Silicon vacancies: maximum shift of a host atom, outward shift of the neighbours and defect formation energy

Calculations with MACE-MPA-0, performed in MACE 0.3.16, yield the maximum shift of a host atom, outward shift of the neighbours and defect formation energy of the 10 silicon vacancies listed below.

```
crystal     crystal structure                                                                                        defect  max. shift of a host atom (Å)  mean outward shift of neighbours (Å)  defect formation energy (eV)
SiGe2Sn                   R3m                                                                  Si vacancy, cell of 27 atoms                            2.0                                  −0.5                           0.3
Si4C                     C2/m                                                    Si vacancy (site 2 of 4), cell of 29 atoms                            0.7                                  −0.4                           0.5
SiGe4SnPb2               Amm2                                                                  Si vacancy, cell of 31 atoms                            1.3                                  −0.7                           0.7
Si4Ge3Sn                 P3m1                                                   Si vacancy (next to 4 Ge), cell of 31 atoms                            0.3                                  −0.2                           1.9
W2MoSi6                  Fmmm                                     Si vacancy (next to 1 Mo, 5 Si and 4 W), cell of 26 atoms                            0.1                                   0.0                           2.0
Si9Ge5                     Cm                                                    Si vacancy (site 6 of 9), cell of 27 atoms                            0.3                                  −0.3                           2.2
Si3Ge                     R3m  Si vacancy (next to 3 Ge and 1 Si), +1% biaxial strain in the (0001) plane, cell of 51 atoms                            0.3                                  −0.3                           2.2
Si13Ge                    R3m                                                   Si vacancy (site 3 of 13), cell of 41 atoms                            0.5                                  −0.3                           2.7
V6SiGe                   Pm-3                                                                  Si vacancy, cell of 31 atoms                            0.0                                   0.0                           4.6
SiGeO4                   P2/c                                                                  Si vacancy, cell of 23 atoms                            0.1                                   0.1                          13.2
```

Of all crystals listed, the Si vacancy in SiGeO4 has the highest defect formation energy (13.2 eV) and the Si vacancy in SiGe2Sn the lowest (0.3 eV). Crystals with a higher defect formation energy tend to have a smaller maximum shift of a host atom. The tendency does not hold for the Si vacancy in Si13Ge and the Si vacancy in W2MoSi6. With a defect formation energy of 2.7 eV, the Si vacancy in Si13Ge exceeds the Si vacancy in W2MoSi6 (2.0 eV), but the maximum shift of a host atom of the Si vacancy in Si13Ge, 0.5 Å, is larger than that of the Si vacancy in W2MoSi6, 0.1 Å. The defect energies are for neutral defects, with atoms exchanged with the pure elements.